### Density of states near the Fermi level, lattice parameter a and density of states at the Fermi level of crystals with the fcc structure

Using Quantum ESPRESSO 7.5 with PBE, we computed the density of states near the Fermi level, lattice parameter a and density of states at the Fermi level of 8 crystals with the fcc structure, and the table reports the results.

| crystal | DOS within 0.2 eV of the Fermi level (states/eV per atom) | a (Å) | DOS at the Fermi level (states/eV per atom) |
|---|---|---|---|
| Au | 0.29 | 4.15 | 0.29 |
| Sb | 0.72 | 4.79 | 0.72 |
| Ag | 0.27 | 4.15 | 0.28 |
| Ru | 1.11 | 3.81 | 1.11 |
| Co | 1.17 | 3.52 | 1.21 |
| Pb | 0.52 | 5.04 | 0.53 |
| Sn | 0.55 | 4.83 | 0.56 |
| Cu | 0.31 | 3.62 | 0.31 |

Ordering the crystals by density of states near the Fermi level and by density of states at the Fermi level gives the same sequence throughout. Of all entries, Co shows the highest density of states at the Fermi level and Ag the lowest, at 1.21 states/eV per atom and 0.28 states/eV per atom respectively.